**Crystals that contain niobium: formation energy and volume per atom**

The table lists the formation energy and volume per atom of 15 crystals that contain niobium. All values were calculated with r2SCAN in the unnamed plane-wave code.

```
crystal,structure,formation energy (eV/atom),volume per atom (Å³)
Nb4P3C,P3m1,-0.7592,14.9
Nb2S5,Pbam,-0.8075,27.0
NbAlC2,R-3m,-0.1796,10.5
NbVO4,Pmma,-2.6233,17.6
Ba2NbFeO6,P4/mmm,-2.8155,13.5
Ti2NbMo3N6,P3m1,-0.9368,10.0
Nb3Ge,Pm-3n,-0.3376,17.0
Ta4NbMo3C6,Pm,-0.4633,11.9
Nb2Ni,I4/mcm,-0.1726,15.6
Ti3NbMn4,Fmmm,-0.0623,13.3
TaNbAg2,P4/mmm,0.3517,17.3
TiTaNbCN2,P1,-1.0368,11.3
NbSi4C5,I-4m2,-0.1273,11.1
ZrNbSi,P3m1,-0.2079,19.5
NbMoGe4,P4/mmm,-0.1714,15.6
```

The formation energy does not follow the volume per atom in any clear way. Neither rises nor falls with the other. The volume per atom of Ba2NbFeO6 is 13.5 Å³, and that of Ti3NbMn4 is 13.3 Å³. These are close. The formation energy is not: -2.8155 eV/atom for Ba2NbFeO6, -0.0623 eV/atom for Ti3NbMn4. Among the crystals that contain carbon, 5 in all, the mean volume per atom is 11.9 Å³. Among the remaining ones it is 16.6 Å³.